Table: net spin moments per atom for crystals of four elements

For 11 crystals of four elements we calculated the net spin moments per atom with WC in GPAW 26.7.0, and the results are in the table below. The structures used here come from an earlier relaxation with r2SCAN. The mean atomic mass is simply derived from the formula, so it does not depend on the calculations.

| crystal | structure | net moment per atom (μB) | mean atomic mass (u) |
|---|---|---|---|
| LaTiAl2O6 | P-3m1 | 0.10 | 34 |
| HfTi2VO8 | P-4m2 | 0.08 | 38 |
| CsVMo2O8 | P-3m1 | 0.17 | 42 |
| HfTi2WO8 | Imm2 | 0.15 | 49 |
| Sr2TaRuO6 | P4/mmm | 0.10 | 55 |
| AlGaFe2Co4 | P4/mmm | 1.24 | 56 |
| HfVW2O8 | P-4m2 | 0.12 | 60 |
| Al4CoPtRh2 | P4/mmm | 0.07 | 71 |
| Mg2Co3Pt3C2 | P-4m2 | 0.38 | 83 |
| CoCu2GeTe4 | I-42m | 0.29 | 96 |
| TaIr2MoSi2 | Pmn2_1 | 0.10 | 120 |

In terms of net spin moment per atom, Al4CoPtRh2 sits at the low end with 0.07 μB and AlGaFe2Co4 at the high end with 1.24 μB. In this table the mean atomic mass and the net spin moment per atom do not seem to be related in any clear way.